# Defect formation energy, density of states near the Fermi level and maximum shift of a host atom across a set of point defects in crystals that contain aluminium

In the following table, 7 point defects in crystals that contain aluminium are compared by their defect formation energy, density of states near the Fermi level and maximum shift of a host atom. These values come from calculations with PBE in VASP.

```
crystal  crystal structure                                                                       defect  defect formation energy (eV)  DOS within 0.4 eV of the Fermi level (states/eV per atom)  max. shift of a host atom (Å)
Al3CuPt              P-3m1                                                 Cu vacancy, cell of 29 atoms                          0.66                                                       0.20                           0.10
Nb2AlC            P6_3/mmc  C interstitial, −0.75% biaxial strain in the (0001) plane, cell of 33 atoms                          1.07                                                       0.38                           0.18
LaY3Al8              P-4m2             La-on-Y antisite (next to 12 Al, 2 La and 2 Y), cell of 24 atoms                          0.08                                                       0.52                           0.06
AlAu2               I4/mmm                                                 Al vacancy, cell of 26 atoms                          0.52                                                       0.29                           0.09
Zr4Al3              P6/mmm                            Al-on-Zr antisite (8-fold site), cell of 28 atoms                         -0.08                                                       0.61                           0.09
Al2CuRh             P4/mmm                                                 Al vacancy, cell of 31 atoms                          1.71                                                       0.34                           0.16
Al4CuIr               I422                                                 Ir vacancy, cell of 23 atoms                          2.66                                                       0.40                           0.16
```

Of the crystals in the table, the Ir vacancy in Al4CuIr has the highest defect formation energy, at 2.66 eV, and the Al-on-Zr antisite in Zr4Al3 has the lowest defect formation energy, at -0.08 eV. As a rough trend, the defect formation energy is higher for crystals whose maximum shift of a host atom is larger. An exception is the C interstitial in Nb2AlC: its maximum shift of a host atom is larger than that of the Ir vacancy in Al4CuIr (0.18 Å against 0.16 Å), yet its defect formation energy is lower (1.07 eV against 2.66 eV). Taking only the 3 crystals that contain copper, the mean defect formation energy comes out as 1.68 eV, compared with 0.40 eV for the remaining ones.

The defects are neutral, and their energies are given for atoms exchanged with the pure elements.